The table lists minimum direct gap, density and mean nearest-neighbour distance for 11 crystals that contain indium, calculated with PBE in SIESTA.

| crystal | minimum direct gap (eV) | density (g/cm³) | mean nearest-neighbour distance (Å) |
|---|---|---|---|
| Al2GaInSb4 (P-4m2) | 0.30 | 4.71 | 2.732 |
| YIn2N3 (P-3m1) | 0.69 | 7.23 | 2.398 |
| Sc2InN3 (Immm) | 1.60 | 5.63 | 2.247 |
| Sc4InN5 (I4/mmm) | 0.23 | 5.09 | 2.241 |
| YInO3 (R32) | 2.52 | 5.86 | 2.210 |
| Ga2InBiO6 (P-3m1) | 1.44 | 7.05 | 2.049 |
| Ga2InN3 (Cm) | 0.57 | 6.15 | 2.008 |
| Al3Ga3In2N8 (Cm) | 1.29 | 5.25 | 1.955 |
| Ga2In3BN6 (P3m1) | 0.20 | 6.09 | 1.941 |
| HfIn2GeO7 (Cm) | 2.21 | 6.07 | 1.920 |
| Li7InO4 (C2/m) | 1.26 | 2.34 | 1.876 |

Al2GaInSb4 has the largest mean nearest-neighbour distance, 2.732 Å. Li7InO4 has the smallest, 1.876 Å. In this set, minimum direct gap does not follow mean nearest-neighbour distance in any clear way. Ga2In3BN6 and HfIn2GeO7 have nearly the same mean nearest-neighbour distance (1.941 Å, 1.920 Å) but clearly different minimum direct gap (0.20 eV, 2.21 eV).